## Data on crystals of space group Pnnm that contain antimony: mean nearest-neighbour distance, density, lattice parameter c and lattice parameter b

Below are the mean nearest-neighbour distance, density, lattice parameter c and lattice parameter b of 7 crystals of space group Pnnm that contain antimony. All values come from LDA calculations run in SIESTA 5.4.2.

| crystal | mean nearest-neighbour distance (Å) | density (g/cm³) | c (Å) | b (Å) |
|---|---|---|---|---|
| WSb2 | 2.74 | 10.55 | 3.01 | 6.9662 |
| MoSb2 | 2.69 | 8.20 | 3.19 | 6.8969 |
| CrSb2 | 2.64 | 7.74 | 3.15 | 6.7283 |
| OsSb2 | 2.62 | 11.26 | 3.21 | 6.6922 |
| RuSb2 | 2.62 | 9.05 | 3.18 | 6.6656 |
| FeSb2 | 2.52 | 8.59 | 3.12 | 6.4216 |
| NiSb2 | 2.51 | 8.21 | 3.80 | 6.2505 |

A larger mean nearest-neighbour distance is, as a rule, accompanied by a larger lattice parameter b. WSb2 has the largest mean nearest-neighbour distance, 2.74 Å, while NiSb2 has the smallest, 2.51 Å.